Below are the maximum shift of a host atom and outward shift of the neighbours of 7 point defects in crystals that contain silicon. All values come from Tersoff calculations run in LAMMPS.

| crystal | crystal structure | defect | max. shift of a host atom (Å) | mean outward shift of neighbours (Å) |
|---|---|---|---|---|
| Si3Ge | P3m1 | Si vacancy (site 4 of 9), cell of 47 atoms | 2.550 | −0.625 |
| SiO2 | I-42d | O vacancy, cell of 23 atoms | 0.874 | −0.307 |
| Si5Ge2 | Cm | Si vacancy (site 8 of 10), cell of 27 atoms | 0.590 | −0.119 |
| Si13Ge3 | Pm | Si vacancy (site 10 of 13), cell of 31 atoms | 0.194 | 0.190 |
| Si9Ge5 | R3m | Ge vacancy (site 3 of 5), cell of 41 atoms | 0.145 | 0.076 |
| SiGe7 | Pmn2_1 | Ge vacancy (site 6 of 7), cell of 31 atoms | 0.109 | 0.085 |
| SiGe3 | C2/m | Si-on-Ge antisite (next to 4 Ge), +1% biaxial strain in the (11-20) plane, cell of 32 atoms | 0.035 | −0.029 |

- With some exceptions, the crystals whose outward shift of the neighbours is larger show a smaller maximum shift of a host atom.
- For the Si vacancy in Si13Ge3 and the Si-on-Ge antisite in SiGe3, things go the other way: the Si vacancy in Si13Ge3 leads in outward shift of the neighbours with 0.190 Å against −0.029 Å, but its maximum shift of a host atom is larger, at 0.194 Å compared with 0.035 Å.
- Ranked by outward shift of the neighbours, the Si vacancy in Si13Ge3 stands at the top with 0.190 Å and the Si vacancy in Si3Ge at the bottom with −0.625 Å.